We look at 6 crystals that contain boron. The table gives their maximum atomic spin moments. The values were calculated in Quantum ESPRESSO with revPBE. The crystal structures were relaxed beforehand with PBEsol. Note the mean atomic mass column. It is taken from the formula, not from the calculations.

<table>
<tr><th>crystal</th><th>structure</th><th>max. spin moment of an atom (μB)</th><th>mean atomic mass (u)</th></tr>
<tr><td>FeB</td><td>Pnma</td><td>1.2</td><td>33</td></tr>
<tr><td>FeNiB2</td><td>Imma</td><td>0.8</td><td>34</td></tr>
<tr><td>VFe7B4</td><td>Cmm2</td><td>1.8</td><td>40</td></tr>
<tr><td>MnFe7B4</td><td>Cmm2</td><td>1.8</td><td>41</td></tr>
<tr><td>Fe7NiB4</td><td>Cmm2</td><td>1.9</td><td>41</td></tr>
<tr><td>Fe7CoB4</td><td>Cmm2</td><td>1.9</td><td>41</td></tr>
</table>

Crystals with a higher mean atomic mass mostly have a larger maximum atomic spin moment as well. The trend fails for FeNiB2 and FeB. Their mean atomic mass values are 34 u and 33 u. Their maximum atomic spin moment values are 0.8 μB and 1.2 μB. The maximum atomic spin moment of FeNiB2 is smaller, although its mean atomic mass is higher.